Crystals of three elements: elastic constant C44 and bulk modulus

The table holds 17 crystals of three elements with their elastic constant C44 and bulk modulus, all calculated with PBE using VASP.

```
crystal   structure  C44 (GPa)  bulk modulus (GPa)
Mg4CdSe5        R3m         14                45.3
Pd8PI           P-4         35               121.5
HfNbN2       P4/mmm        104               286.3
Ga3SbAs2       P3m1         31                53.3
BaMg2As2      P-3m1         37                45.1
ZrCu2Hg     Heusler         74               122.7
Ag2ClF       P4/mmm          3                47.2
Rb2HfCl6      Fm-3m          6                 9.9
In4Sb3P       P-43m         27                40.8
MgSnSe2      P4/mmm         22                52.6
InAuP2        P-4m2         18                62.6
Li2TlPb     Heusler         17                29.4
TaCrC2       P4/mmm        145               270.6
Zr3InN4       Pm-3m         84               208.5
Zn2TeSe        P3m1         20                47.9
ScAlN2         R-3m        132               219.4
Y2Sc3N5      I4/mmm        140               174.8
```

I get the lowest bulk modulus for Rb2HfCl6 (9.9 GPa) and the highest bulk modulus for HfNbN2 (286.3 GPa). I see a tendency for the bulk modulus to be higher where the elastic constant C44 is higher. One exception is BaMg2As2: its elastic constant C44 is higher than that of InAuP2 (37 GPa against 18 GPa), yet its bulk modulus is lower (45.1 GPa against 62.6 GPa). In4Sb3P and Ag2ClF likewise do not fit. I get a higher elastic constant C44 for In4Sb3P (27 GPa) than for Ag2ClF (3 GPa), and still the bulk modulus of In4Sb3P (40.8 GPa) is lower than that of Ag2ClF (47.2 GPa).